Computed mean nearest-neighbour distance and work function for a set of films that contain arsenic

The mean nearest-neighbour distance and work function in this table belong to 7 films that contain arsenic and result from calculations with r2SCAN in VASP.

| crystal | crystal structure | film | mean nearest-neighbour distance (Å) | work function (eV) |
|---|---|---|---|---|
| MoAsP(010) | Cmc2_1 | 22.9 Å | 2.361 | 4.839 |
| TaNbAsP(010) | Cm | 5.1 Å | 2.477 | 4.606 |
| MoAs2(100) | C2/m | 15.8 Å | 2.553 | 4.577 |
| WAs(110) | I4_1md | 5.9 Å | 2.521 | 4.490 |
| BaCu2As2(101) | I4/mmm | 11.8 Å | 2.573 | 4.489 |
| TaNbAs4(010) | Cm | 5.1 Å | 2.546 | 4.488 |
| BaRu2As2(101) | I4/mmm | 7.8 Å | 2.602 | 4.154 |

The work function and the mean nearest-neighbour distance mostly move in opposite directions: where the work function is larger, the mean nearest-neighbour distance is usually smaller. Compare MoAs2(100) and WAs(110): the work function is 4.577 eV for MoAs2(100) and 4.490 eV for WAs(110), while the mean nearest-neighbour distance is 2.553 Å and 2.521 Å. So MoAs2(100) has the larger work function but a larger mean nearest-neighbour distance. MoAsP(010) has the largest work function in the table, 4.839 eV, and BaRu2As2(101) has the smallest, 4.154 eV.